### Calculated distance to the site's neighbours, change in volume per atom and density of states near the Fermi level of point defects in crystals that contain bismuth

For 14 point defects in crystals that contain bismuth, the distance to the site's neighbours, change in volume per atom and density of states near the Fermi level given here were obtained from r2SCAN calculations carried out with the unnamed code.

| crystal | crystal structure | defect | mean distance to neighbours (Å) | change in volume (%) | DOS within 0.4 eV of the Fermi level (states/eV per atom) |
|---|---|---|---|---|---|
| PtBi2 | Pa-3 | 25% Ag | 2.90 | 2.790 | 0.41 |
| La2BiO2 | I4/mmm | N-doped, cell of 25 atoms | 2.32 | 1.943 | 0.17 |
| BiAsSe | Pnma | Te-doped, cell of 24 atoms | 2.86 | 1.587 | 0.19 |
| NaBi | P4/mmm | Zr-doped, cell of 32 atoms | 3.35 | 0.913 | 0.34 |
| Pt2Bi3Sb | R-3 | Pb-doped, cell of 24 atoms | 2.88 | 0.742 | 0.35 |
| Ga2BiSb | R3m | 14.3% Te | 2.77 | 0.737 | 0.13 |
| Ni3Sn3Bi | Cm | 6.67% Cu | 2.73 | 0.566 | 0.42 |
| Th2Sn3Bi3 | R-3m | Pb-doped, cell of 32 atoms | 3.46 | 0.426 | 0.56 |
| Th5Bi3 | P6_3/mcm | La-doped, cell of 32 atoms | 3.35 | −0.077 | 1.12 |
| PdBi2 | C2/m | 4.17% Sn | 2.81 | −0.607 | 0.41 |
| GaBi | zinc blende | Sn-doped, cell of 32 atoms | 2.64 | −0.807 | 0.17 |
| In5Bi2P3 | I-4m2 | 10% Si | 2.49 | −2.400 | 0.11 |
| BaBiO3 | C2/m | 16.7% N | 2.11 | −2.618 | 0.12 |
| CoBi3 | Pnma | 8.33% In | 2.79 | −2.654 | 0.59 |

At one end of the range stands Pb-doped Th2Sn3Bi3, whose distance to the site's neighbours of 3.46 Å is the largest in the table, and at the other end BaBiO3 with 16.7% N, with 2.11 Å. The density of states near the Fermi level and the distance to the site's neighbours tend to rise together: where the density of states near the Fermi level is higher, the distance to the site's neighbours is mostly larger too. The tendency does not hold for every pair. CoBi3 with 8.33% In has the higher density of states near the Fermi level (0.59 states/eV per atom against 0.34 states/eV per atom for Zr-doped NaBi), yet its distance to the site's neighbours of 2.79 Å is smaller than that of Zr-doped NaBi, at 3.35 Å.